## Computed density, Debye temperature and mean nearest-neighbour distance: crystals of three elements

We calculated the density, Debye temperature and mean nearest-neighbour distance for 15 crystals of three elements and collected the results in the table below. The method was MACE-MPA-0, and the program was MACE. We did not calculate the mean atomic mass. It came straight from the formula of each crystal.

```
crystal,mean atomic mass (u),density (g/cm³),elastic Debye temperature (K),mean nearest-neighbour distance (Å)
K2TiO3 (Immm),29.01,3.446,490.1,2.1977
TaNbN (P4/nmm),95.95,12.107,352.3,2.1884
MnNiPt (P3m1),102.90,12.403,317.0,2.5458
Co3Ni3N2 (P321),47.61,8.363,441.8,1.8585
Al2AsP (P-4m2),39.96,3.024,437.1,2.4092
Fe2Ni3Pt2 (I4/mmm),96.85,12.537,364.4,2.5703
LuSc3S4 (Pm-3m),54.76,4.990,423.1,2.6315
NiIrSi2 (Pm),76.77,9.508,404.7,2.3446
Ca3GeS (Pnma),44.98,2.634,295.0,2.8099
AlCu5Hg2 (I4/mmm),93.24,10.563,212.3,2.6029
LiTbBi (half-Heusler),124.95,8.470,183.5,2.8791
Hf3Ta5N8 (Amm2),97.02,14.665,495.5,2.2178
Co2CuPt (Cm),94.12,12.403,367.4,2.5381
Ni2SiGe (P2_1/c),54.53,7.024,427.0,2.3148
AlGa4P5 (I-4),46.07,3.666,407.1,2.3830
```

Next we compared the mean nearest-neighbour distance with the Debye temperature. Crystals with a larger mean nearest-neighbour distance mostly had a lower Debye temperature, though not in every case. The trend breaks for Al2AsP and TaNbN. Although the mean nearest-neighbour distance of Al2AsP is larger (2.4092 Å, compared with 2.1884 Å for TaNbN), the Debye temperature of Al2AsP is higher (437.1 K, compared with 352.3 K). The tendency did not hold for LuSc3S4 and MnNiPt either. Although LuSc3S4 had a larger mean nearest-neighbour distance (2.6315 Å, compared with 2.5458 Å for MnNiPt), its Debye temperature (423.1 K) was higher than that of MnNiPt (317.0 K). A close look at TaNbN and Hf3Ta5N8 was useful. Their mean nearest-neighbour distance was almost equal, 2.1884 Å and 2.2178 Å, yet the Debye temperature was 352.3 K for TaNbN and 495.5 K for Hf3Ta5N8.